Calculations with MACE-MPA-0 in MACE provide the density and lattice parameter a of 16 crystals with the cubic Laves structure, which are given in the table below. Unlike the other columns, the mean atomic mass is not calculated but taken from the formula.

| crystal | mean atomic mass (u) | density (g/cm³) | a (Å) |
|---|---|---|---|
| SrIr2 | 157.4 | 13.485 | 7.747 |
| Mg2Zr | 46.6 | 3.463 | 8.125 |
| KBi2 | 152.4 | 6.869 | 9.597 |
| YZn2 | 73.2 | 6.395 | 7.699 |
| DyAl2 | 72.2 | 5.885 | 7.876 |
| NaAg2 | 79.6 | 6.005 | 8.083 |
| Au2Pb | 200.4 | 14.798 | 8.141 |
| ZrIr2 | 158.6 | 15.441 | 7.424 |
| CaNi2 | 52.5 | 5.637 | 7.186 |
| TiW2 | 138.5 | 13.180 | 7.482 |
| ZrV2 | 64.4 | 6.445 | 7.356 |
| SrRh2 | 97.8 | 8.302 | 7.773 |
| YSn2 | 108.8 | 6.527 | 8.725 |
| ZrW2 | 153.0 | 13.500 | 7.672 |
| YMg2 | 45.8 | 2.889 | 8.583 |
| ZrMn2 | 67.0 | 7.576 | 7.065 |

No clear connection between the lattice parameter a and the density can be seen among these crystals. KBi2 shows the largest lattice parameter a in the table (9.597 Å), while the smallest belongs to ZrMn2 (7.065 Å). The lattice parameter a of SrIr2, 7.747 Å, lies close to that of YZn2, 7.699 Å. The density, however, is 13.485 g/cm³ for SrIr2 and 6.395 g/cm³ for YZn2.